### Calculated formation energy, mean nearest-neighbour distance, density and effective hole mass of crystals that contain lanthanum

This entry records calculated formation energy, mean nearest-neighbour distance, density and effective hole mass for 15 crystals that contain lanthanum. All values were obtained with r2SCAN as implemented in VASP.

| crystal | structure | formation energy (eV/atom) | mean nearest-neighbour distance (Å) | density (g/cm³) | hole mass (mₑ) |
|---|---|---|---|---|---|
| LiLaV2O7 | I-4m2 | -2.872 | 1.91 | 4.6 | 1.342 |
| La2Ag2Si3O10 | I4/mmm | -2.632 | 1.91 | 6.5 | 1.965 |
| LaScCdO4 | I4mm | -2.484 | 2.03 | 5.9 | 0.992 |
| La2MgTiO6 | R-3 | -3.625 | 2.06 | 6.1 | 1.111 |
| LaTiAlPbO6 | P4/nmm | -3.097 | 2.07 | 7.4 | 0.978 |
| LaYSc2O6 | P-3m1 | -3.818 | 2.12 | 4.8 | 1.645 |
| NaLaPb2O6 | I-42m | -1.779 | 2.23 | 7.7 | 0.742 |
| LaLuY2O6 | Pm | -3.815 | 2.26 | 6.9 | 1.173 |
| LaYO3 | C2/m | -3.794 | 2.30 | 6.1 | 1.983 |
| LaLuO3 | P-6m2 | -3.539 | 2.30 | 6.0 | 1.795 |
| La2SO2 | P-3m1 | -3.518 | 2.54 | 5.7 | 1.584 |
| LaSc3S6 | Imm2 | -2.161 | 2.56 | 3.4 | 0.626 |
| LaLuSe3 | Pnma | -2.238 | 2.81 | 6.6 | 0.423 |
| LaTlS2 | R-3m | -1.761 | 3.00 | 5.8 | 0.435 |
| LaTlSe2 | R-3m | -1.675 | 3.11 | 6.4 | 0.360 |

LaTlSe2 shows the highest formation energy, -1.675 eV/atom, whereas LaYSc2O6 shows the lowest, -3.818 eV/atom. There is a general tendency for the formation energy to be lower in crystals whose effective hole mass is larger. The tendency does not hold for La2Ag2Si3O10 and La2MgTiO6. Although the effective hole mass of La2Ag2Si3O10 is larger (1.965 mₑ, compared with 1.111 mₑ), its formation energy of -2.632 eV/atom is higher than the -3.625 eV/atom of La2MgTiO6. Likewise, LaLuO3 does not follow the tendency when set beside LaLuY2O6. Its effective hole mass is larger (1.795 mₑ against 1.173 mₑ for LaLuY2O6), and yet its formation energy (-3.539 eV/atom) is higher than that of LaLuY2O6 (-3.815 eV/atom). La2Ag2Si3O10 and LaYO3 have nearly the same effective hole mass (1.965 mₑ and 1.983 mₑ) but clearly different values of the formation energy (-2.632 eV/atom and -3.794 eV/atom).